**The density and volume per atom of crystals of space group P-3m1 that contain tungsten**

None of the values in this table are measured. The density and volume per atom of these 10 crystals of space group P-3m1 that contain tungsten come from PBE calculations carried out in VASP. Do not confuse the mean atomic mass with the calculated values. It is taken from the formula.

```
crystal	density (g/cm³)	volume per atom (Å³)	mean atomic mass (u)
TaW2N4	11.0	13.1	86
Ti5WC6	6.7	10.2	41
ZrW3B2	12.7	14.5	111
Ti2WC3	8.5	10.2	53
TiW2	13.8	16.6	139
Ti3W2	9.1	18.7	102
W3C2	16.2	11.8	115
Co2W	12.9	12.9	101
RbW2	9.9	25.2	151
W2S3	9.6	16.0	93
```

Of all the crystals listed, W3C2 has the highest density (16.2 g/cm³) and Ti5WC6 the lowest (6.7 g/cm³). On the whole, density and mean atomic mass move in the same direction here. Crystals with a higher density mostly show a higher mean atomic mass. A counterexample is TaW2N4, which has a higher density than Ti3W2 (11.0 g/cm³ against 9.1 g/cm³) and still a mean atomic mass that is lower (86 u against 102 u). Although the atoms of Ti3W2 are heavier than those of TaW2N4, Ti3W2 is the less dense of the two. This comes from the volume per atom: 18.7 Å³ for Ti3W2 against 13.1 Å³ for TaW2N4. Since density is mass per volume, the larger volume outweighs the larger mass. Here is a further case. Compare Co2W, whose density is 12.9 g/cm³, with RbW2, whose density is 9.9 g/cm³. Although Co2W has the higher density, its mean atomic mass of 101 u is lower than the 151 u found for RbW2. RbW2 is less dense than Co2W even though its atoms are heavier. The reason is that they take up more room, with a volume per atom of 25.2 Å³ against 12.9 Å³. Density is mean atomic mass over volume per atom, so the extra volume more than offsets the extra mass. The mean density is 9.5 g/cm³ for the 4 crystals that contain titanium and 12.1 g/cm³ for all the others. Keep in mind that PBE tends to give slightly larger volumes than measured, which makes the densities slightly too low.